The shear modulus and lattice parameter a of 16 crystals with the cubic Laves structure in this table come from PET-OMat-S calculations in UPET.

```
crystal  shear modulus (GPa)  a (Å)
KPb2                       1  9.590
Ga2Pb                      1  8.311
HfV2                       2  7.310
In2Pb                      7  8.917
ZrNb2                     20  7.878
Au2Bi                     27  8.079
LaAl2                     47  8.153
ScCo2                     49  6.887
CaIr2                     62  7.577
ScFe2                     66  6.955
HfFe2                     66  6.946
HfW2                      80  7.616
NbRu2                     84  7.222
HfAl2                     84  7.465
TaZn2                     87  7.110
TaCo2                    115  6.717
```

- Crystals with a higher shear modulus mostly have a smaller lattice parameter a.
- An exception: HfAl2 has a higher shear modulus than ScCo2 (84 GPa against 49 GPa), while its lattice parameter a is larger (7.465 Å against 6.887 Å).
- Mean shear modulus: 3 GPa for the 3 crystals that contain lead, 61 GPa for the rest.